Below you'll find effective electron mass and band gap for 9 crystals of four elements. These are calculated values. I used FLEUR with PBE. The structures were relaxed with PBEsol before these calculations. The mean atomic mass only depends on the formula. It isn't one of the calculated values.

```
crystal     structure  electron mass (mₑ)  mean atomic mass (u)  band gap (eV)
CoAgAsCl          R3m               0.526                    69            0.5
LaLuZr2O7        Imma               0.673                    55            3.1
La2AlGaO6         R-3               1.619                    47            4.4
Y2AlInN4         Pmm2               0.476                    47            1.4
LaLuAl2O6         R32               1.773                    46            4.9
Sc3GaIn2N6       P2/m               0.511                    43            1.4
Si2SnPbO8        Pmmm               0.223                    43            0.9
BaCaTi2O6      P4/mmm               0.566                    37            1.9
Mg2ZnCdO4        P3m1               0.244                    36            1.0
```

LaLuAl2O6 has the largest effective electron mass, at 1.773 mₑ. Si2SnPbO8 has the smallest, at 0.223 mₑ. Crystals with a larger band gap mostly have a larger effective electron mass as well. It's a tendency, not a rule. CoAgAsCl and Y2AlInN4 are a counterexample. With 1.4 eV against 0.5 eV, Y2AlInN4 has the larger band gap. But its effective electron mass is smaller: 0.476 mₑ, against 0.526 mₑ for CoAgAsCl. The mean effective electron mass is 1.355 mₑ for the 3 crystals that contain lanthanum. For all others it is 0.424 mₑ.

PBE usually gives band gaps that are smaller than measured.